**Computed values of Poisson's ratio and Debye temperature for crystals of space group C2/m that contain oxygen**

For this report, the Poisson's ratio and Debye temperature of 11 crystals of space group C2/m that contain oxygen were calculated with SevenNet-0+D3(BJ) using SevenNet, and the results are collected in the following table.

```
crystal     Poisson's ratio  elastic Debye temperature (K)
Mg8ZnCdO10           0.2648                            666
LiLa4GaO8            0.2743                            413
Zn2GeSnO6            0.2753                            474
ScAlO3               0.2982                            660
ScGaO3               0.3166                            528
AlInO3               0.3169                            495
Y2ScAlO6             0.3249                            543
Ba2LaNbO6            0.3535                            333
ScGaCu2O4            0.3656                            410
ScInO3               0.3816                            367
HfGeO4               0.3905                            324
```

In most cases, the crystals with a higher Poisson's ratio are the ones whose Debye temperature is lower, so the two properties tend to change in opposite directions. Y2ScAlO6 does not follow this trend, however: its Poisson's ratio is higher than that of LiLa4GaO8 (0.3249 against 0.2743), yet its Debye temperature, 543 K, is higher than the 413 K of LiLa4GaO8. Another case that goes against the trend involves ScGaO3 and Zn2GeSnO6, where the Poisson's ratio of ScGaO3 (0.3166) is higher than that of Zn2GeSnO6 (0.2753), while the Debye temperature of ScGaO3, at 528 K, is higher than that of Zn2GeSnO6, at 474 K. At 666 K, the Debye temperature of Mg8ZnCdO10 is the highest in the table, whereas HfGeO4 has the lowest Debye temperature, with 324 K. When only one element is changed down a group, as in ScAlO3 660 K, ScGaO3 528 K, ScInO3 367 K, the Debye temperature goes down at every step. The 3 crystals that contain aluminium have a mean Debye temperature of 566 K, compared with 439 K for the rest.